### Calculated band gap and effective electron mass for crystals that contain antimony

Using VASP 6.6.1 and r2SCAN+D3(BJ), the band gap and effective electron mass were calculated for 19 crystals that contain antimony, as listed in the table below. Each crystal structure had first been relaxed with PBE+D3(BJ), and these calculations build on that.

```
crystal,structure,band gap (eV),electron mass (mₑ)
Bi2Sb4Te3Se6,C2/m,0.51,0.139
BiSbTeSe2,R3m,0.57,0.146
Bi2Sb2Te3S3,Cm,0.60,0.174
Sb6Te6Se2S,Cm,0.35,0.201
BiSb3Te4Se2,Pm,0.31,0.210
Bi2Sb2Se3S3,R3m,0.51,0.213
Bi2Sb2Te5S,Pm,0.44,0.216
BiSb3S6,R3m,0.45,0.219
Bi2Sb2Se3S3,Pm,0.39,0.224
BiSbSe2S,R3m,0.53,0.238
SnPbSbP,R3m,0.57,0.350
SbSI,Pnma,1.84,0.352
Sb8Se5S7,Pm,1.10,0.373
SbSBr,Pnma,1.91,0.400
Sb4Se5S,Pmn2_1,1.02,0.402
Sb2S3,Pnma,1.34,0.461
Sb8SeS11,Pm,1.29,0.465
BiSbI6,R3,2.40,0.540
BiSbI6,R-3,2.35,0.704
```

Crystals with a larger effective electron mass mostly have a larger band gap as well. It does not hold for Bi2Sb2Se3S3 (Pm) and BiSbTeSe2. Here the crystal with the larger effective electron mass, Bi2Sb2Se3S3 (Pm) (0.224 mₑ against 0.146 mₑ), is also the one whose band gap is smaller (0.39 eV against 0.57 eV). Although the effective electron mass is almost the same for SbSBr and Sb4Se5S, at 0.400 mₑ and 0.402 mₑ, the band gap differs clearly: 1.91 eV against 1.02 eV.